Using VASP with PBE, we calculated the Poisson's ratio, density and transverse speed of sound of 14 crystals that contain selenium. The table summarizes the values.

```
crystal	structure	Poisson's ratio	density (g/cm³)	transverse speed of sound (km/s)
Zn3Te2Se	P3m1	0.285	5.3	2.11
ZnCdSeS	P3m1	0.330	4.8	2.04
MgPb2SeS2	Immm	0.327	6.5	1.82
Mg6Te3Se2S	P-62m	0.311	4.3	2.33
Zn4TeSeS2	P3m1	0.296	4.7	2.39
Ge2SeS	R-3m	0.198	5.0	3.04
BaCu2Se2	I4/mmm	0.341	6.4	1.76
Li3PSe4	I-42m	0.330	3.3	1.78
Rb2SeBr6	Fm-3m	0.277	3.8	1.15
K2Se	antifluorite	0.274	2.2	1.95
MgZnSe2	P4/mmm	0.264	5.1	2.67
CdPbSe2	R-3m	0.323	7.4	1.70
NaBSe2	Amm2	0.335	3.1	1.61
CsSe2O6	Fd-3m	0.200	5.2	3.97
```

Of the crystals in the table, BaCu2Se2 has the highest Poisson's ratio, at 0.341, and Ge2SeS has the lowest, at 0.198. The transverse speed of sound and the Poisson's ratio mostly move in opposite directions. A crystal with a higher transverse speed of sound usually has a lower Poisson's ratio. Compare ZnCdSeS and Rb2SeBr6: the transverse speed of sound is higher for ZnCdSeS (2.04 km/s as opposed to 1.15 km/s), yet the Poisson's ratio of ZnCdSeS is higher, at 0.330 against 0.277.